The table lists 7 films with (11-20) faces that contain tellurium with their mean nearest-neighbour distance, minimum direct gap and surface energy. All values were calculated with PBE in VASP.

\begin{tabular}{lrrrrr}
\hline
crystal & crystal structure & film & mean nearest-neighbour distance (Å) & minimum direct gap (eV) & surface energy (J/m²) \\
\hline
CdSnTe3(11-20) & R3m & 8.8 Å & 2.8685 & 0.92 & -0.006 \\
CdTe(11-20) & wurtzite & 7.0 Å & 2.8115 & 1.76 & 0.187 \\
MgTe(11-20) & wurtzite & 13.8 Å & 2.7761 & 2.56 & 0.284 \\
HgZnTe2(11-20) & R3m & 9.1 Å & 2.6883 & 1.01 & 0.134 \\
MgZnCdTe3(11-20) & P3m1 & 4.5 Å & 2.6877 & 2.32 & 0.191 \\
InCuTe2(11-20) & P3m1 & 4.4 Å & 2.5894 & 1.15 & 0.180 \\
Be2Cd2TeS3(11-20) & P3m1 & 9.8 Å & 2.2868 & 1.35 & -0.239 \\
\hline
\end{tabular}

In most cases, a crystal with a higher surface energy also has a larger minimum direct gap. This is a tendency, not a law. Among the departures from this tendency is HgZnTe2(11-20). Its surface energy of 0.134 J/m² exceeds the -0.239 J/m² of Be2Cd2TeS3(11-20), whereas its minimum direct gap (1.01 eV) is smaller than the 1.35 eV found for Be2Cd2TeS3(11-20).